For 17 crystals of space group I-4, I give the band gaps below. These are calculated values, obtained with LAK as implemented in VASP. The geometries come from an earlier relaxation with PBE. The mean atomic mass is not a calculated result. It follows directly from the formula.

\begin{tabular}{lrr}
\hline
crystal & band gap (eV) & mean atomic mass (u) \\
\hline
ZrHfGe2O8 & 4.752 & 45 \\
LaScTa2O8 & 4.401 & 56 \\
LuTaSi2O8 & 3.991 & 45 \\
ScAl2InN4 & 3.220 & 34 \\
ZrSi4GeN8 & 3.106 & 28 \\
SiGeS4 & 2.989 & 38 \\
SiGe5N8 & 2.900 & 36 \\
VBi2AsO8 & 2.888 & 56 \\
VBi2SbO8 & 2.833 & 60 \\
K2CdSiSe4 & 2.648 & 67 \\
HfSnS4 & 2.149 & 71 \\
AlGaIn2N4 & 1.566 & 48 \\
AlGaCu2Se4 & 1.142 & 67 \\
KIn2AgSe4 & 1.134 & 87 \\
AlGaCu2Te4 & 1.013 & 92 \\
HfSnTe4 & 0.598 & 135 \\
Nb3Si & 0.000 & 77 \\
\hline
\end{tabular}

ZrHfGe2O8 has the largest band gap here (4.752 eV), while Nb3Si has the smallest (0.000 eV). On the whole, a larger band gap mostly comes with a lower mean atomic mass here.

I note an exception in LaScTa2O8 and SiGe5N8. The band gap is 4.401 eV for LaScTa2O8 and 2.900 eV for SiGe5N8, and the mean atomic mass is 56 u and 36 u, so the mean atomic mass of LaScTa2O8 is higher. For the 5 entries that contain oxygen, the mean band gap comes to 3.773 eV. For the others it is 1.872 eV.